**Calculated values for crystals of space group R-3m, formation energy and density**

Using PBEsol in VASP, we computed the formation energy and density of 8 crystals of space group R-3m. The table summarizes what came out.

```
crystal     formation energy (eV/atom)  density (g/cm³)
RbYS2                           -1.911            3.747
Sc3Ga2N5                        -1.300            5.450
SrPb3                           -0.378            9.633
Si7Sn                            0.073            3.066
TaNb4N5                         -1.185            9.848
CeMg4Ag2Pt                      -0.224            6.573
Zr2Nb2CN3                       -1.347            7.722
CuAuBr2                         -0.018            8.617
```

There is no clear connection here between density and formation energy. The highest density in the table belongs to TaNb4N5, and the lowest density belongs to Si7Sn.